## Calculated volume per atom, elastic constant C33 and band gap of crystals that contain silver

This table brings together the volume per atom, elastic constant C33 and band gap of 6 crystals that contain silver. The numbers come from calculations with PBEsol+D3 in SIESTA 5.4.2.

```
crystal,volume per atom (Å³),C33 (GPa),band gap (eV)
NaAgBr2 (R-3m),23.779,44.7,2.296
AgBiPCl (R3m),22.417,72.9,0.464
AlAgS2 (I-42d),20.398,85.9,2.068
NaAgF2 (R-3m),13.253,95.6,1.315
AlAgO2 (I-42d),12.414,123.5,0.661
AlAgO2 (R-3m),10.877,522.5,1.488
```

Ordering the table by elastic constant C33 gives exactly the opposite sequence to ordering it by volume per atom. Among these crystals, AlAgO2 (R-3m) has the highest elastic constant C33, at 522.5 GPa, while NaAgBr2 has the lowest elastic constant C33, at 44.7 GPa. The mean elastic constant C33 is 244.0 GPa among the 3 crystals that contain aluminium and 71.1 GPa among the rest.